The following table collects the calculated band gap and formation energy of 13 crystals that contain selenium. The calculations were carried out in Quantum ESPRESSO at the PBEsol level. It should be kept in mind that these calculations say nothing about whether all of the crystals can be made. Several of them exist only on paper.

\begin{tabular}{lrrr}
\hline
crystal & structure & band gap (eV) & formation energy (eV/atom) \\
\hline
CsKSe & half-Heusler & 1.85 & -1.0614 \\
Zr4CuAuSe8 & F-43m & 0.00 & -1.0593 \\
NiCuSe2 & P3m1 & 0.00 & -0.1572 \\
MgCd2Te2Se & P3m1 & 0.83 & -0.6236 \\
TeSe & wurtzite & 0.00 & 0.3734 \\
BaSe & rock salt & 1.82 & -2.0568 \\
WSe3 & P4/ncc & 0.41 & -0.0525 \\
Cd3Hg3Te4Se2 & P3m1 & 0.00 & -0.2835 \\
Mg2Pb3SeS4 & R3m & 0.23 & -0.8567 \\
SrAg2Se2 & P-3m1 & 0.42 & -0.8601 \\
Ba3SeS2 & P-6m2 & 2.00 & -2.0617 \\
Rh3IrSb4Se4 & R3 & 0.62 & -0.5609 \\
Cr5FeTe3Se3 & P3m1 & 0.00 & -0.0416 \\
\hline
\end{tabular}

A larger band gap goes, as a rule, with a lower formation energy. The tendency does not hold for WSe3 and Zr4CuAuSe8. With a band gap of 0.41 eV, WSe3 exceeds Zr4CuAuSe8 (0.00 eV), but the formation energy of WSe3, -0.0525 eV/atom, is higher than that of Zr4CuAuSe8, -1.0593 eV/atom. With respect to the formation energy, the extremes are TeSe at 0.3734 eV/atom and Ba3SeS2 at -2.0617 eV/atom. For CsKSe and BaSe, nearly equal values of band gap (1.85 eV, 1.82 eV) are accompanied by clearly different values of formation energy (-1.0614 eV/atom, -2.0568 eV/atom).